The calculations covered 6 point defects in crystals that contain iridium. They were done in the unnamed plane-wave code with r2SCAN. The table records the change in volume per atom and distance to the site's neighbours for each.

| crystal | crystal structure | defect | change in volume (%) | mean distance to neighbours (Å) |
|---|---|---|---|---|
| LaGa2PtIr | Cmme | Co-doped, cell of 30 atoms | −1.1 | 2.3894 |
| PtIrMo6 | Pm-3 | Ni-doped, cell of 32 atoms | −0.9 | 2.7155 |
| PtIr7 | C2/m | Au-doped, cell of 32 atoms | 0.4 | 2.7650 |
| TiZnIr2 | Heusler | 7.69% W | 0.5 | 2.6265 |
| CrIr3 | Cu3Au type | Mo-doped, cell of 32 atoms | 0.7 | 2.7048 |
| Al4CuIr | R-3m | Ag-doped, cell of 24 atoms | 1.3 | 2.6444 |

Of all the crystals, Ag-doped Al4CuIr reached the largest change in volume per atom: 1.3 %. Co-doped LaGa2PtIr had the smallest change in volume per atom: −1.1 %. In these crystals, the distance to the site's neighbours did not follow the change in volume per atom in any clear way. The mean change in volume per atom was −0.5 % for the 3 crystals that contain platinum. It was 0.8 % for all other crystals.